Reading a table of zinc vacancies: maximum shift of a host atom and outward shift of the neighbours

Consider the following 20 zinc vacancies. Their maximum shift of a host atom and outward shift of the neighbours were calculated using MACE at the MACE-MPA-0 level, and the results are given in the table.

| crystal | crystal structure | defect | max. shift of a host atom (Å) | mean outward shift of neighbours (Å) |
|---|---|---|---|---|
| Zn8Cu5 | I-43m | Zn vacancy (11-fold site), cell of 25 atoms | 0.444 | -0.094 |
| Zn4CdO5 | R3m | Zn vacancy (site 3 of 4), cell of 29 atoms | 0.306 | 0.272 |
| Sc2ZnSiO6 | P2_1/c | Zn vacancy, cell of 39 atoms | 0.295 | 0.070 |
| MgZn | P6_3/mmc | Zn vacancy, cell of 35 atoms | 0.292 | -0.155 |
| Zn2Ni2SbAs | P4mm | Zn vacancy, cell of 23 atoms | 0.292 | -0.094 |
| MgZn3HgS5 | R3m | Zn vacancy (site 2 of 3), cell of 29 atoms | 0.251 | 0.134 |
| MgZn3O4 | Amm2 | Zn vacancy (site 2 of 2), cell of 31 atoms | 0.235 | 0.193 |
| ScZnGaO4 | R3m | Zn vacancy, cell of 27 atoms | 0.226 | 0.211 |
| Zn2SnO4 | spinel | Zn vacancy, cell of 27 atoms | 0.210 | 0.147 |
| MgZn5Te2S4 | P3m1 | Zn vacancy (site 5 of 5), cell of 35 atoms | 0.176 | 0.069 |
| MgZn2S3 | P3m1 | Zn vacancy (site 1 of 2), +1% biaxial strain in the (0001) plane, cell of 23 atoms | 0.149 | -0.022 |
| Mg3Zn2O5 | R-3m | Zn vacancy, cell of 39 atoms | 0.124 | 0.101 |
| Zn4CdSe4S | R3m | Zn vacancy (site 2 of 4), cell of 29 atoms | 0.120 | -0.095 |
| Zn3Cd3Se2S4 | P3m1 | Zn vacancy (next to 1 S and 3 Se), cell of 35 atoms | 0.117 | -0.054 |
| MgZn4SeS4 | R3m | Zn vacancy (site 3 of 4), cell of 29 atoms | 0.104 | 0.021 |
| ZnGeN2 | R3m | Zn vacancy, cell of 27 atoms | 0.099 | 0.036 |
| Zn3CdS4 | P3m1 | Zn vacancy (site 1 of 3), cell of 31 atoms | 0.083 | 0.005 |
| ZnS | wurtzite | Zn vacancy, cell of 35 atoms | 0.082 | -0.058 |
| ZnAl2S4 | spinel | Zn vacancy, cell of 27 atoms | 0.061 | -0.017 |
| ZnAu | CsCl type | Zn vacancy, cell of 31 atoms | 0.047 | -0.047 |

The outward shift of the neighbours does not follow the maximum shift of a host atom in any obvious way here.